Results for crystals that contain cobalt: volume per atom, formation energy and density

Each of the 13 crystals that contain cobalt in the table was calculated with optB86b-vdW in VASP, and the rows give the resulting volume per atom, formation energy and density.

```
crystal                volume per atom (Å³)  formation energy (eV/atom)  density (g/cm³)
Al2Co (P4/mmm)                       14.751                       -0.43             4.24
AlGaCo (half-Heusler)                14.785                       -0.25             5.83
TiAlCoCu (Pmm2)                      13.031                       -0.22             6.29
Ti3Co3Si2Ge (P-62m)                  13.092                       -0.72             6.33
Ti3Co3Si2Sn (P-62m)                  13.958                       -0.62             6.55
Ti3Co3Si2Pb (P-62m)                  14.304                       -0.48             7.53
CoCuSn8 (C222)                       23.134                       -0.06             7.70
CoNiSn8 (C222)                       22.492                       -0.13             7.88
AlCo2Ag2As (P3m1)                    14.944                        0.06             8.07
CoCu (WC type)                       11.167                        0.16             9.11
CoAg (WC type)                       14.105                        0.46             9.82
Fe3CoNi5Pt3 (Pmm2)                   12.187                       -0.13            12.55
CoW2 (Fmmm)                          13.979                        0.07            16.89
```

In most pairs of crystals, the one with the higher density also has the higher formation energy. Compare Ti3Co3Si2Ge with Al2Co: although Ti3Co3Si2Ge has the higher density, 6.33 g/cm³ as opposed to 4.24 g/cm³, its formation energy (-0.72 eV/atom) is lower than that of Al2Co (-0.43 eV/atom).